# Formation energy, lattice parameter b and lattice parameter c for crystals of space group Pmmm that contain platinum

This page gathers formation energy, lattice parameter b and lattice parameter c for 9 crystals of space group Pmmm that contain platinum. None of these numbers are measured. They come from AM05 calculations run in VASP.

| crystal | formation energy (eV/atom) | b (Å) | c (Å) |
|---|---|---|---|
| MnCoNiPt | -0.124 | 3.6052 | 3.661 |
| MnFeNiPt | -0.099 | 3.6232 | 3.668 |
| MnNiPdPt | -0.200 | 3.7849 | 3.806 |
| AlNiAgPt | -0.415 | 3.7485 | 3.970 |
| AlAgPtRh | -0.400 | 4.0120 | 4.025 |
| AlCuAgPt | -0.373 | 3.8459 | 4.083 |
| TiPtSi2 | -0.697 | 3.8809 | 4.107 |
| NbPtSi2 | -0.590 | 4.1963 | 4.226 |
| CuPt3 | -0.054 | 3.8451 | 5.406 |

On the whole, a larger lattice parameter c goes with a larger lattice parameter b in this table. Expect some exceptions. Compare CuPt3 with AlAgPtRh: CuPt3 has a larger lattice parameter c (5.406 Å versus 4.025 Å), and still its lattice parameter b of 3.8451 Å is smaller than the 4.0120 Å of AlAgPtRh.